Below are 6 crystals of two elements, each with its effective electron mass and bulk modulus as calculated with PBE+D3 in VASP 6.6.1.

| crystal | electron mass (mₑ) | bulk modulus (GPa) |
|---|---|---|
| AlAs (zinc blende) | 0.319 | 70.5 |
| CdSe (wurtzite) | 0.062 | 49.5 |
| SiC (wurtzite) | 0.360 | 218.3 |
| BAs (zinc blende) | 0.295 | 134.8 |
| CdTe (wurtzite) | 0.064 | 39.0 |
| Mg3P2 (P-3m1) | 0.338 | 65.8 |

The effective electron mass ranges from 0.062 mₑ for CdSe up to 0.360 mₑ for SiC. Crystals with a larger effective electron mass mostly have a higher bulk modulus too. BAs and Mg3P2 are one counterexample. The effective electron mass of Mg3P2 (0.338 mₑ) is larger than that of BAs (0.295 mₑ), but the bulk modulus of Mg3P2 (65.8 GPa) is lower than that of BAs (134.8 GPa).